Work function and density of states near the Fermi level of films with (11-20) faces

Calculations with WC in SIESTA 5.4.2 gave the work function and density of states near the Fermi level of 8 films with (11-20) faces. The table below shows the results. Structure relaxation was done earlier, with r2SCAN.

```
crystal         crystal structure    film  work function (eV)  DOS within 0.2 eV of the Fermi level (states/eV per atom)
Lu(11-20)                     hcp   8.6 Å               2.441                                                       1.89
TiSe(11-20)             NiAs type  10.1 Å               3.821                                                       0.84
AlCu(11-20)                  R-3m   4.1 Å               4.331                                                       0.61
TiMoC2(11-20)                R-3m   7.6 Å               3.884                                                       0.58
TaNbC2(11-20)                R-3m   4.7 Å               3.938                                                       0.57
CuAg(11-20)                  R-3m   5.5 Å               4.158                                                       0.39
Al3NiPt(11-20)               P3m1   8.2 Å               4.590                                                       0.34
Ca2N(11-20)                  R-3m   8.9 Å               1.189                                                       0.26
```

In this table, the density of states near the Fermi level and the work function show no clear relation.